**Crystals of space group Fm-3m that contain tungsten: calculated mean nearest-neighbour distance, Poisson's ratio and transverse speed of sound**

The mean nearest-neighbour distance, Poisson's ratio and transverse speed of sound of 11 crystals of space group Fm-3m that contain tungsten have been calculated with PBEsol, using Quantum ESPRESSO 7.5. The results are collected in the following table.

<table>
<tr><th>crystal</th><th>mean nearest-neighbour distance (Å)</th><th>Poisson's ratio</th><th>transverse speed of sound (km/s)</th></tr>
<tr><td>Ba2MgWSe6</td><td>2.71</td><td>0.3727</td><td>1.6</td></tr>
<tr><td>RbW3</td><td>2.85</td><td>0.3680</td><td>1.8</td></tr>
<tr><td>KW3</td><td>2.82</td><td>0.3501</td><td>2.0</td></tr>
<tr><td>Ba2MgWS6</td><td>2.58</td><td>0.3330</td><td>2.3</td></tr>
<tr><td>VW3</td><td>2.69</td><td>0.3104</td><td>2.8</td></tr>
<tr><td>NbW3</td><td>2.75</td><td>0.3039</td><td>2.8</td></tr>
<tr><td>Ba2ZnWO6</td><td>2.14</td><td>0.3118</td><td>2.8</td></tr>
<tr><td>CrW3</td><td>2.67</td><td>0.2987</td><td>2.9</td></tr>
<tr><td>Ba2NiWO6</td><td>2.13</td><td>0.2872</td><td>3.1</td></tr>
<tr><td>Ba2MgWO6</td><td>2.13</td><td>0.2506</td><td>3.3</td></tr>
<tr><td>Cr3W</td><td>2.52</td><td>0.3036</td><td>3.4</td></tr>
</table>

A tendency is seen for the transverse speed of sound to fall as the mean nearest-neighbour distance rises: a larger mean nearest-neighbour distance mostly goes with a lower transverse speed of sound. This tendency is not followed by KW3 and Ba2MgWSe6. Although KW3 has the larger mean nearest-neighbour distance (2.82 Å, compared with 2.71 Å for Ba2MgWSe6), its transverse speed of sound of 2.0 km/s is higher than the 1.6 km/s of Ba2MgWSe6.